Computed maximum zone-centre phonon frequency without LO shift, formation energy and minimum optical phonon frequency of crystals of two elements

The table lists the maximum zone-centre phonon frequency without LO shift, formation energy and minimum optical phonon frequency of 11 crystals of two elements, which we calculate with PET-OMAD-S in UPET 0.3.1.

```
crystal	structure	max. phonon at Γ, no LO shift (cm⁻¹)	formation energy (eV/atom)	min. optical phonon at Γ (cm⁻¹)
Sn3N4	P6_3/m	755.28	0.1999	-267.32
P2Se	I4_1/amd	369.67	0.1447	-39.51
AlRe2	I4/mmm	361.13	-0.2298	196.58
MgCu3	R-3m	288.66	0.1213	82.49
ReMo2	Fmmm	238.09	0.0642	108.52
HfNb3	P-6m2	216.38	0.2911	-88.42
AuPd3	Cu3Au type	209.11	-0.0509	125.09
Zr2Cu	I4/mmm	200.03	-0.1360	123.64
NbPt2	Immm	197.80	-0.7276	101.95
AgSn	NiAs type	189.13	0.0126	77.77
Ta2Ag	Fmmm	163.43	0.1522	62.15
```

At 196.58 cm⁻¹, the minimum optical phonon frequency of AlRe2 exceeds that of every other crystal here, and at −267.32 cm⁻¹, the minimum optical phonon frequency of Sn3N4 falls below all the rest. Where the minimum optical phonon frequency is higher, the formation energy is usually lower. An exception is AuPd3, whose minimum optical phonon frequency of 125.09 cm⁻¹ is higher than that of NbPt2 (101.95 cm⁻¹), while its formation energy, −0.0509 eV/atom, is higher than that of NbPt2, −0.7276 eV/atom.

The phonon table uses negative numbers for imaginary frequencies. Each of these signals that the structure, as given, is not stable in this form.